**Calculated volume per atom, density and formation energy for crystals that contain selenium**

For 9 crystals that contain selenium we calculated volume per atom, density and formation energy with PBEsol, using VASP, and collected the results in the table. The column for mean atomic mass is taken from the formula, not from the calculations.

```
crystal     structure  mean atomic mass (u)  volume per atom (Å³)  density (g/cm³)  formation energy (eV/atom)
MgSnSe2            Pm                 75.24                27.513            4.541                      -0.705
HgSnSe2          R-3m                119.31                24.368            8.130                      -0.284
MgGeTeSe       P4/mmm                 75.88                23.400            5.385                      -0.579
AuBiSe2          R-3m                140.97                23.338           10.030                      -0.134
Zr3HfSe8        P-4m2                 90.33                23.182            6.470                      -1.084
Cu3AsSe4           Pc                 72.68                20.315            5.941                      -0.093
Mg5TeSe2S2         Cm                 47.12                20.209            3.872                      -1.222
Pd4TeSe7           R3                 92.17                19.973            7.663                      -0.297
IrSbSe         Pca2_1                130.98                19.733           11.022                      -0.489
```

The highest density in the table belongs to IrSbSe, at 11.022 g/cm³. At the other end is Mg5TeSe2S2, with 3.872 g/cm³. Crystals with a higher mean atomic mass mostly have a higher density as well. An exception appears with MgSnSe2 (mean atomic mass 75.24 u, density 4.541 g/cm³) and Cu3AsSe4 (mean atomic mass 72.68 u, density 5.941 g/cm³): the crystal with the higher mean atomic mass, MgSnSe2, has the lower density. MgSnSe2 is less dense than Cu3AsSe4 even though its atoms are heavier. The reason is that they take up more room, 27.513 Å³ per atom against 20.315 Å³.